Computed volume per atom and density of crystals of three elements

Here are volume per atom and density for 16 crystals of three elements. The calculations used MACE-MPA-0+D3(BJ) and were carried out in MACE. Mean atomic masses were not calculated by the method. They are taken from the formula.

| crystal | structure | volume per atom (Å³) | mean atomic mass (u) | density (g/cm³) |
|---|---|---|---|---|
| ScAlO3 | R3c | 9.790 | 24 | 4.1 |
| Al8AsP7 | Cm | 20.416 | 32 | 2.6 |
| Si3Bi2O9 | P6_3/m | 13.853 | 46 | 5.5 |
| LaAgO2 | P6_3/mmc | 19.598 | 70 | 5.9 |
| Hf3Si3N8 | P-6 | 13.135 | 52 | 6.6 |
| Ga3SbAs2 | Pm | 24.667 | 80 | 5.4 |
| Li2TeO3 | Cmm2 | 13.548 | 32 | 3.9 |
| SiSeS | Pbcm | 26.100 | 46 | 3.0 |
| GaInS2 | R3m | 24.276 | 62 | 4.3 |
| KBiS2 | R-3m | 26.634 | 78 | 4.9 |
| SnSeS | P3m1 | 23.993 | 77 | 5.3 |
| Al2In3As5 | I-4m2 | 26.096 | 77 | 4.9 |
| TiVO4 | P2_1/m | 16.736 | 27 | 2.7 |
| MgSn3O4 | Pmm2 | 17.730 | 56 | 5.2 |
| In2TeSe | R3m | 32.351 | 109 | 5.6 |
| GeSnO4 | Cmmm | 10.948 | 43 | 6.5 |

A larger volume per atom tends to go with a higher mean atomic mass. Al8AsP7 and Hf3Si3N8 run against this tendency. The volume per atom of Al8AsP7 is larger, at 20.416 Å³ against 13.135 Å³. Yet its mean atomic mass is lower, at 32 u against 52 u.

SiSeS and LaAgO2 likewise break the pattern. The volume per atom is larger for SiSeS (26.100 Å³) than for LaAgO2 (19.598 Å³). The mean atomic mass of SiSeS (46 u) is still lower than that of LaAgO2 (70 u). The volume per atom ranges from 9.790 Å³ for ScAlO3 to 32.351 Å³ for In2TeSe. The mean volume per atom is 14.600 Å³ for the 7 crystals that contain oxygen. For the remaining crystals it is 24.185 Å³.